**Results for crystals that contain niobium: volume per atom and shortest interatomic distance**

We calculated volume per atom and shortest interatomic distance for 12 crystals that contain niobium with PBEsol in the unnamed code, and the results are collected in the table below.

| crystal | volume per atom (Å³) | shortest distance (Å) |
|---|---|---|
| Nb2O5 (C2/c) | 12.0 | 1.80 |
| KNbO3 (cubic perovskite) | 12.7 | 1.99 |
| SrNbO3 (cubic perovskite) | 13.0 | 2.01 |
| NbSi2 (P6_422) | 14.4 | 2.56 |
| NbAl3 (I4/mmm) | 15.4 | 2.70 |
| NbPS (Immm) | 15.8 | 2.22 |
| Nb5Si3 (I4/mcm) | 15.8 | 2.40 |
| Nb3Ir (Pm-3n) | 16.7 | 2.56 |
| Nb3Ga (Pm-3n) | 16.8 | 2.56 |
| NbAs (I4_1md) | 17.1 | 2.60 |
| Nb3Au (Pm-3n) | 17.3 | 2.59 |
| NbSb2 (C2/m) | 22.2 | 2.79 |

The largest shortest interatomic distance in the table belongs to NbSb2, at 2.79 Å, and the smallest to Nb2O5, at 1.80 Å. Sorting by volume per atom mostly sorts by shortest interatomic distance as well: crystals with a larger volume per atom generally show a larger shortest interatomic distance. Compare Nb3Ga with NbAl3: Nb3Ga has the larger volume per atom, 16.8 Å³ against 15.4 Å³, and still its shortest interatomic distance is smaller, 2.56 Å against 2.70 Å. Averaged over the 3 crystals that contain oxygen, the shortest interatomic distance is 1.93 Å. The others average 2.55 Å.